Refractive index at 193 nm, onset of strong absorption and extinction coefficient at 589 nm across a set of crystals that contain sulfur

Using VASP at the r2SCAN (shifted to the HSE06 gap) level, we computed the refractive index at 193 nm, onset of strong absorption and extinction coefficient at 589 nm of 12 crystals that contain sulfur. The table collects these results. The mean atomic mass is included for comparison. It is taken from the formula and does not depend on the calculations.

| crystal | structure | refractive index at 193 nm | onset of absorption above 10 per μm (eV) | extinction coefficient at 589 nm | mean atomic mass (u) |
|---|---|---|---|---|---|
| CdS | rock salt | 1.638 | 3.4 | 0.00 | 72.2 |
| CaWS4 | I4_1/a | 2.164 | 2.5 | 0.05 | 58.7 |
| AlCuS2 | I-42d | 2.231 | 4.2 | 0.00 | 38.7 |
| Cu2HgGeS4 | I-42m | 2.248 | 2.2 | 0.39 | 66.1 |
| CaAu2SiS4 | I222 | 2.336 | 3.4 | 0.00 | 73.8 |
| In4Cu4Se7S | Imm2 | 2.404 | 2.0 | 0.51 | 81.1 |
| Ca2Ag3AuSi2S8 | P2 | 2.427 | 3.4 | 0.01 | 57.1 |
| LaSO | Cmce | 2.438 | 4.4 | 0.00 | 62.3 |
| In4Cu4Se5S3 | Imm2 | 2.580 | 2.1 | 0.45 | 75.3 |
| ZnCu2GeS4 | I-42m | 2.618 | 2.5 | 0.18 | 49.2 |
| AlCuS2 | R3m | 2.830 | 3.1 | 0.03 | 38.7 |
| Ba3AsPS8 | P3m1 | 2.869 | 4.1 | 0.00 | 59.6 |

Compare the onset of strong absorption with the extinction coefficient at 589 nm: where the first is higher, the second is usually lower. Of the crystals in the table, LaSO has the highest onset of strong absorption, 4.4 eV, and In4Cu4Se7S has the lowest, 2.0 eV.